## Table of density, mean nearest-neighbour distance and band gap: crystals of space group Cm that contain arsenic

The table below lists the density, mean nearest-neighbour distance and band gap of 12 crystals of space group Cm that contain arsenic, calculated at the PBEsol level with the unnamed plane-wave code. The mean atomic mass is derived from the formula, not from the calculations.

| crystal | density (g/cm³) | mean atomic mass (u) | mean nearest-neighbour distance (Å) | band gap (eV) |
|---|---|---|---|---|
| Ga4Sb2AsP | 5.2 | 79 | 2.455 | 0.000 |
| Al2InSb2As | 4.7 | 81 | 2.567 | 0.542 |
| Al2Ga3InAs6 | 4.9 | 69 | 2.462 | 0.466 |
| In5AsP2N2 | 5.8 | 74 | 2.294 | 0.000 |
| AlGa5AsP5 | 4.0 | 50 | 2.310 | 0.501 |
| Al5In3Sb4As4 | 4.6 | 79 | 2.545 | 0.162 |
| Ta5Sb3As | 12.5 | 149 | 2.721 | 0.000 |
| Si2SnPbAs2P2 | 6.3 | 74 | 2.588 | 0.000 |
| AlGa3In2SbAs5 | 5.2 | 80 | 2.507 | 0.000 |
| Al2Ga2SbAs2P | 4.4 | 62 | 2.432 | 0.516 |
| In6Sb2As3P | 6.8 | 99 | 2.732 | 0.000 |
| AlGaSbAs | 4.7 | 73 | 2.507 | 0.265 |

The mean nearest-neighbour distance ranges from 2.294 Å for In5AsP2N2 to 2.732 Å for In6Sb2As3P. The data suggest that the mean atomic mass is generally higher for crystals with a larger mean nearest-neighbour distance. This does not hold for every pair. Si2SnPbAs2P2 has the larger mean nearest-neighbour distance (2.588 Å against 2.507 Å for AlGa3In2SbAs5), yet its mean atomic mass is lower: 74 u against 80 u.